## Minimum direct gap and layer spacing for sheets that contain bismuth

The table lists 8 sheets that contain bismuth. For each, it gives the minimum direct gap and layer spacing. The values were calculated with PBEsol+D3(BJ) in SIESTA 5.4.2.

| crystal | form | minimum direct gap (eV) | layer spacing (Å) |
|---|---|---|---|
| LiBiBr2Cl2 | 3 layers | 2.901 | 4.8754 |
| Bi2S3 | parallel, S over S | 0.883 | 9.8839 |
| Bi3SbTe6 | 2 layers | 0.579 | 9.9591 |
| Bi2Se3 | 2 layers | 0.552 | 9.3027 |
| BiSbTe3 | 2 layers | 0.523 | 9.9255 |
| Bi2Te3 | 3 layers | 0.489 | 9.9550 |
| BiSbTe2Se | 3 layers | 0.281 | 9.6331 |
| BiSbSe3 | 3 layers | 0.261 | 9.2752 |

The largest minimum direct gap belonged to LiBiBr2Cl2. It came to 2.901 eV. The smallest belonged to BiSbSe3, at 0.261 eV. No clear pattern connected minimum direct gap with layer spacing among these crystals. Among the crystals that contain antimony, 4 in all, the minimum direct gap averaged 0.411 eV. The remaining crystals averaged 1.206 eV.